Listed below are 10 crystals that contain sulfur with their volume per atom and density, as obtained from HSE06 calculations in VASP 6.6.1. Unlike the other quantities, the mean atomic mass requires no calculation beyond the formula.

```
crystal	structure	volume per atom (Å³)	mean atomic mass (u)	density (g/cm³)
GaAuS2	R-3m	20.2	82.7	6.798
GaAuS2	I-42d	21.2	82.7	6.468
Mg2ScCuS4	Pmm2	22.2	35.7	2.674
SnS	Cmcm	24.5	75.4	5.116
Zn3Cd2Se4S	R3m	24.7	76.9	5.169
In6TeSe2S12	I4/m	25.9	64.7	4.157
GaIn3S6	P1	26.1	60.7	3.864
In2TeS4	I4/m	27.4	69.4	4.209
Pb2SeS	P-3m1	27.9	131.4	7.813
SnSeS	Pc	31.7	76.6	4.012
```

The volume per atom is largest for SnSeS (31.7 Å³) and smallest for GaAuS2 (R-3m) (20.2 Å³). Sorting the entries by density does not bring the volume per atom into any clear order.

The density is obtained as mean atomic mass over volume per atom. For mass in u and volume in Å³, multiplication by 1.6605 converts the result to g/cm³. The 4 crystals that contain selenium have a mean volume per atom of 27.5 Å³, the remaining ones a mean of 23.6 Å³.